We computed the work function and surface energy of 12 films with (10-10) faces with PBEsol in Quantum ESPRESSO. The values are listed below.

| crystal | crystal structure | film | work function (eV) | surface energy (J/m²) |
|---|---|---|---|---|
| Pd(10-10) | P6_3/mmc | 7.1 Å | 5.367 | 1.8 |
| NiAg(10-10) | R-3m | 3.9 Å | 4.895 | 1.6 |
| Ni6Cu2AuSn3(10-10) | P-3m1 | 10.9 Å | 4.648 | 1.6 |
| ScInN2(10-10) | R-3m | 5.6 Å | 4.614 | 2.6 |
| TaW2N3(10-10) | P-62m | 12.9 Å | 4.589 | 2.3 |
| TaN(10-10) | P-62m | 7.5 Å | 4.377 | 3.0 |
| Nb6C5N(10-10) | P-31m | 13.8 Å | 4.180 | 3.7 |
| HfNbC2(10-10) | R-3m | 5.5 Å | 4.077 | 3.9 |
| Al(10-10) | hcp | 9.8 Å | 4.064 | 1.0 |
| ZrTi2N3(10-10) | P-3m1 | 8.0 Å | 4.044 | 2.9 |
| Li6SbAs(10-10) | R-3m | 5.2 Å | 3.614 | 0.9 |
| Y2In(10-10) | P6_3/mmc | 4.6 Å | 3.280 | 1.2 |

We find no clear connection between the work function and the surface energy for these crystals. The surface energy ranges from 0.9 J/m² for Li6SbAs(10-10) to 3.9 J/m² for HfNbC2(10-10). The work function hardly distinguishes Al(10-10) (4.064 eV) from ZrTi2N3(10-10) (4.044 eV), but the surface energy does: 1.0 J/m² against 2.9 J/m². The 5 crystals that contain nitrogen have a mean surface energy of 2.9 J/m², compared with 1.7 J/m² for the remaining crystals.